I've put the bulk modulus and shear modulus of 8 crystals that contain tellurium into the table below. The figures come from Stillinger-Weber calculations run in LAMMPS. These results don't show whether each crystal can be made, and a few of them have only ever existed on paper.

```
crystal	structure	bulk modulus (GPa)	shear modulus (GPa)
CdHg2Te3	Cm	42	16.1
CdHg3Te3Se	Cm	45	17.0
Cd3TeSeS	Cc	51	28.7
Zn3Hg3TeSe5	P31m	59	23.9
Zn5Te4Se	Cm	62	24.7
Zn4Te3S	Cc	75	28.3
Zn4TeSe3	P3m1	76	31.9
Zn6Te3SeS2	P-4m2	84	33.2
```

Zn6Te3SeS2 has the highest bulk modulus in the table, at 84 GPa, and CdHg2Te3 the lowest, at 42 GPa. In most cases a higher shear modulus goes with a higher bulk modulus, although there are exceptions.

Cd3TeSeS goes against this: its shear modulus is higher than that of Zn5Te4Se (28.7 GPa against 24.7 GPa), yet its bulk modulus is lower (51 GPa against 62 GPa). The mean bulk modulus is 46 GPa for the 3 crystals that contain cadmium and 71 GPa for all the others.